## Results: formation energy, density and volume per atom of crystals that contain gold

In the table, 9 crystals that contain gold are listed together with their formation energy, density and volume per atom, obtained from PBE calculations performed in Quantum ESPRESSO 7.5. The column of mean atomic mass is given for reference and follows from the formula alone.

| crystal | structure | formation energy (eV/atom) | density (g/cm³) | mean atomic mass (u) | volume per atom (Å³) |
|---|---|---|---|---|---|
| Au2Pt | Cmcm | 0.041 | 19.114 | 196 | 17.06 |
| BeAu4O6 | R-3m | −0.340 | 8.837 | 81 | 15.25 |
| CoAuSe4 | P2_1/c | −0.100 | 8.053 | 95 | 19.65 |
| NbAg2AuO4 | P-6m2 | −0.806 | 7.828 | 71 | 15.10 |
| Au2S3 | Fdd2 | 0.060 | 7.542 | 98 | 21.58 |
| BeAu4Se6 | R-3m | −0.076 | 7.141 | 116 | 26.86 |
| KNaAu2 | P4/mmm | −0.246 | 7.079 | 114 | 26.74 |
| RbAu | CsCl type | −0.270 | 6.350 | 141 | 36.93 |
| Mg3Au | P6_3/mmc | −0.398 | 5.466 | 67 | 20.50 |

The densities roughly run against the volumes per atom, with the lower densities found mostly among the crystals of larger volume per atom. Compare BeAu4Se6 and Mg3Au: the volume per atom is larger for BeAu4Se6 (26.86 Å³ against 20.50 Å³), whereas the density of BeAu4Se6 is higher (7.141 g/cm³ against 5.466 g/cm³). This does not follow the tendency.

BeAu4Se6 is denser than Mg3Au despite a larger volume per atom. This follows from the heavier atoms of BeAu4Se6, with a mean atomic mass of 116 u against 67 u. A further exception is found for Au2Pt and NbAg2AuO4: Au2Pt has the larger volume per atom (17.06 Å³ against 15.10 Å³), yet its density is higher than that of NbAg2AuO4 (19.114 g/cm³ against 7.828 g/cm³). The mean atomic mass is 196 u for Au2Pt and 71 u for NbAg2AuO4. This difference accounts for the greater density of Au2Pt, even though its volume per atom is larger. Of the crystals listed, RbAu has the largest volume per atom, 36.93 Å³, and NbAg2AuO4 has the smallest volume per atom, 15.10 Å³.

The densities from PBE tend to be slightly too low, since the volumes it gives are usually slightly larger than measured.